The following 19 crystals that contain oxygen were calculated with PBE0 in VASP, and the table reports their minimum direct gaps. Before these calculations, all structures were relaxed with r2SCAN. The mean atomic mass column follows from the formula of each crystal and is included for reference.

```
crystal                    mean atomic mass (u)  minimum direct gap (eV)
TiAl2PbO6 (I-42m)                          40.5                      2.8
TiGeO4 (P-42_1m)                           30.7                      4.0
CaTiO3 (cubic perovskite)                  27.2                      4.6
Ba2HfTiO6 (P4/mmm)                         59.7                      4.7
PbTiO3 (P4mm)                              60.6                      4.7
NaPCO (R3m)                                20.5                      4.8
GeSnO4 (P312)                              42.6                      5.1
LuVO4 (I4_1/amd)                           48.3                      5.1
Ga2O3 (Pbcn)                               37.5                      5.1
Si2GeSnO8 (P3m1)                           31.3                      5.3
CaSnO3 (cubic perovskite)                  41.4                      5.3
ZrHfTi2O8 (Cm)                             41.1                      5.3
ScInSiGeO7 (P1)                            33.9                      5.9
Zr2HfTiO8 (I-42m)                          44.7                      6.0
CaZrO3 (cubic perovskite)                  35.9                      6.1
BaCaHf2O6 (P4/mmm)                         63.0                      6.3
Lu3GaO6 (R3)                               69.1                      6.4
SiGeO4 (P321)                              27.5                      6.7
Sc3GaO6 (R3)                               30.1                      7.0
```

- The minimum direct gap is largest for Sc3GaO6 and smallest for TiAl2PbO6, with values of 7.0 eV and 2.8 eV respectively.
- Comparing the minimum direct gap with the mean atomic mass across the table reveals no consistent pattern.
- For the 7 entries that contain titanium, the minimum direct gap averages 4.6 eV. The corresponding mean for the other entries is 5.8 eV.

Calculations of this kind do not show whether all of these crystals can be made, and some of them exist only on paper.